# Crystals of the NiAs type and their calculated lattice parameter c, transverse speed of sound and density

The values in the table come from PET-OMAD-S calculations in UPET and give the lattice parameter c, transverse speed of sound and density of 9 crystals of the NiAs type.

| crystal | c (Å) | transverse speed of sound (km/s) | density (g/cm³) |
|---|---|---|---|
| AlP | 5.720 | 3.60 | 3.028 |
| CoBi | 5.263 | 2.13 | 12.369 |
| ScS | 6.341 | 3.86 | 3.682 |
| InP | 6.620 | 1.98 | 5.836 |
| ScSe | 6.586 | 2.81 | 5.167 |
| AuSn | 5.551 | 1.49 | 11.654 |
| SiGe | 5.830 | 2.40 | 4.755 |
| ScTe | 6.947 | 2.11 | 5.838 |
| AlRh | 7.656 | 2.86 | 7.797 |

CoBi has the highest density in the table, 12.369 g/cm³, and AlP has the lowest, 3.028 g/cm³. Crystals with a higher transverse speed of sound tend to have a lower density, though the relation is not strict. CoBi and InP go against this tendency: CoBi has the higher transverse speed of sound (2.13 km/s against 1.98 km/s), yet its density is higher (12.369 g/cm³ against 5.836 g/cm³). AlRh and SiGe form a further exception: AlRh has the higher transverse speed of sound (2.86 km/s against 2.40 km/s), yet its density of 7.797 g/cm³ is higher than the 4.755 g/cm³ of SiGe. Along the series ScS 3.682 g/cm³, ScSe 5.167 g/cm³, ScTe 5.838 g/cm³, in which a single element descends its group, each step raises the density.